## The mean nearest-neighbour distance, density and density of states near the Fermi level of crystals of space group I4/mmm

The table lists the mean nearest-neighbour distance, density and density of states near the Fermi level of 9 crystals of space group I4/mmm, calculated with SCAN in VASP.

```json
[
  {"crystal": "PdIr2", "mean nearest-neighbour distance (Å)": 2.631, "density (g/cm³)": 19.4, "DOS within 0.2 eV of the Fermi level (states/eV per atom)": 1.09},
  {"crystal": "CuPt2", "mean nearest-neighbour distance (Å)": 2.627, "density (g/cm³)": 18.4, "DOS within 0.2 eV of the Fermi level (states/eV per atom)": 1.13},
  {"crystal": "TaAl2Ni", "mean nearest-neighbour distance (Å)": 2.718, "density (g/cm³)": 8.6, "DOS within 0.2 eV of the Fermi level (states/eV per atom)": 0.72},
  {"crystal": "SrPd2Ge2", "mean nearest-neighbour distance (Å)": 2.674, "density (g/cm³)": 7.5, "DOS within 0.2 eV of the Fermi level (states/eV per atom)": 0.51},
  {"crystal": "BaNi2As2", "mean nearest-neighbour distance (Å)": 2.543, "density (g/cm³)": 6.8, "DOS within 0.2 eV of the Fermi level (states/eV per atom)": 0.69},
  {"crystal": "SrNi2As2", "mean nearest-neighbour distance (Å)": 2.518, "density (g/cm³)": 6.6, "DOS within 0.2 eV of the Fermi level (states/eV per atom)": 0.58},
  {"crystal": "SrFe2As2", "mean nearest-neighbour distance (Å)": 2.472, "density (g/cm³)": 6.6, "DOS within 0.2 eV of the Fermi level (states/eV per atom)": 0.55},
  {"crystal": "CaNi2As2", "mean nearest-neighbour distance (Å)": 2.489, "density (g/cm³)": 6.3, "DOS within 0.2 eV of the Fermi level (states/eV per atom)": 0.46},
  {"crystal": "As2SeO2", "mean nearest-neighbour distance (Å)": 2.289, "density (g/cm³)": 6.1, "DOS within 0.2 eV of the Fermi level (states/eV per atom)": 0.04}
]
```

A higher density mostly goes with a higher density of states near the Fermi level. A counterexample is SrPd2Ge2, whose density of 7.5 g/cm³ is higher than the 6.6 g/cm³ of SrNi2As2, while its density of states near the Fermi level, 0.51 states/eV per atom, is lower than the 0.58 states/eV per atom found for SrNi2As2. The density ranges from 6.1 g/cm³ for As2SeO2 to 19.4 g/cm³ for PdIr2. In the series CaNi2As2 6.3 g/cm³, SrNi2As2 6.6 g/cm³, BaNi2As2 6.8 g/cm³, one element descends its group and the density grows steadily.